Calculations with PBEsol in Elk supplied the minimum direct gaps shown below for 17 crystals that contain magnesium. Structural relaxation had been carried out earlier with PBE. The column of mean atomic mass is fixed by the formula of each crystal and is not a computed result. These calculations say nothing about whether each crystal can be prepared, and some of them exist only on paper.

| crystal | structure | mean atomic mass (u) | minimum direct gap (eV) |
|---|---|---|---|
| MgHfO3 | cubic perovskite | 50.2 | 1.058 |
| Mg3CdTe4 | P-43m | 87.0 | 1.664 |
| MgCdSeS | P3m1 | 61.9 | 1.501 |
| Mg2SeS | P3m1 | 39.9 | 2.623 |
| MgCdS2 | R3m | 50.2 | 1.711 |
| MgGeSeS | R3m | 52.0 | 1.080 |
| Mg3ZnO4 | P4/mmm | 25.3 | 3.240 |
| Mg3CdSe4 | P-43m | 62.7 | 1.801 |
| MgF2 | rutile | 20.8 | 6.693 |
| CaMgAsBr | Pmm2 | 54.8 | 1.181 |
| MgPbSeS | R3m | 85.6 | 1.044 |
| MgO | rock salt | 20.2 | 4.407 |
| CaMgHN | I4_1md | 19.8 | 1.658 |
| Mg3Se2S | P3m1 | 43.8 | 2.452 |
| Mg3ZnO4 | Cmmm | 25.3 | 3.142 |
| MgZnO2 | P4/mmm | 30.4 | 2.541 |
| MgHgSe2 | P3m1 | 95.7 | 0.181 |

There is a general tendency for the minimum direct gap to be smaller in crystals with a higher mean atomic mass. One exception is Mg2SeS: its mean atomic mass of 39.9 u is higher than the 19.8 u of CaMgHN, but its minimum direct gap, 2.623 eV, is larger than that of CaMgHN, 1.658 eV. In this table the largest minimum direct gap belongs to MgF2 (6.693 eV) and the smallest to MgHgSe2 (0.181 eV).